Table: surface energy and mean nearest-neighbour distance for films with (001) faces

Here I collect 9 films with (001) faces together with their surface energy and mean nearest-neighbour distance. All values come from my own PBE calculations in CP2K.

| crystal | crystal structure | film | surface energy (J/m²) | mean nearest-neighbour distance (Å) |
|---|---|---|---|---|
| PbSe(001) | rock salt | 6.2 Å | 0.1 | 2.84 |
| CdSe(001) | rock salt | 11.5 Å | 0.2 | 2.80 |
| TiGe2O6(001) | C2 | 11.7 Å | 0.4 | 1.77 |
| CuF2(001) | P2_1/c | 7.0 Å | 0.5 | 1.90 |
| HfGeO4(001) | I4_1/a | 7.8 Å | 1.0 | 1.85 |
| HfO2(001) | I4_1/amd | 10.5 Å | 1.3 | 2.06 |
| WGe2(001) | I4/mmm | 16.4 Å | 1.5 | 2.71 |
| TiSi2(001) | Fddd | 8.5 Å | 1.9 | 2.51 |
| W2Mo(001) | Fmmm | 13.5 Å | 3.3 | 2.70 |

Of the crystals in the table, W2Mo(001) has the highest surface energy (3.3 J/m²) and PbSe(001) the lowest (0.1 J/m²). Knowing the surface energy of a crystal in this table tells us little about its mean nearest-neighbour distance.